The table lists 7 crystals of space group P3m1 that contain carbon with their band gap and lattice parameter a. All values were calculated with RPBE in GPAW.

| crystal | band gap (eV) | a (Å) |
|---|---|---|
| Si4GeC | 0.0 | 3.681 |
| Si5C | 0.0 | 3.641 |
| HfSiC2 | 0.9 | 3.361 |
| TiSiC2 | 1.1 | 3.270 |
| TaSiC2 | 0.0 | 3.255 |
| SiC | 1.8 | 3.115 |
| SiC3 | 1.3 | 2.845 |

A larger band gap tends to go with a smaller lattice parameter a. The rule does not hold for every pair. HfSiC2 and TaSiC2 go against this tendency. HfSiC2 has the larger band gap of the two (0.9 eV against 0.0 eV). Yet its lattice parameter a is larger (3.361 Å against 3.255 Å).